Point defects in crystals that contain gallium: substitution energy and change in volume per atom

This table holds 9 point defects in crystals that contain gallium. For each one it gives the substitution energy and change in volume per atom, as calculated with MACE-MPA-0+D3(BJ) in MACE.

```
crystal     crystal structure                      defect  substitution energy (eV)  change in volume (%)
AlGaIn2O6                  Cm  Si-doped, cell of 30 atoms                     -4.22                 -0.76
AlGaInN3                   Cm  Ge-doped, cell of 36 atoms                     -0.96                 -1.69
GaBP2                    P3m1  Si-doped, cell of 36 atoms                     -0.23                 -0.60
AlGa2In3P6                 Cm  Zn-doped, cell of 36 atoms                      0.21                 -0.23
Ga3InSe3S                P3m1  Zn-doped, cell of 32 atoms                      0.53                  0.73
ScGaBi2O6                  R3  Cd-doped, cell of 40 atoms                      0.97                 -1.21
Ga4Sb2AsP                  Pm  Si-doped, cell of 32 atoms                      0.99                  0.21
GaInTeSe                 P3m1  Bi-doped, cell of 32 atoms                      1.61                  1.10
GaN               zinc blende  Pb-doped, cell of 54 atoms                      3.72                  1.86
```

In most cases, a crystal with a larger change in volume per atom also has a higher substitution energy. This is a tendency, not a law. Among the departures from this tendency is Si-doped GaBP2. Its change in volume per atom of -0.60 % exceeds the -1.21 % of Cd-doped ScGaBi2O6, whereas its substitution energy (-0.23 eV) is lower than the 0.97 eV found for Cd-doped ScGaBi2O6.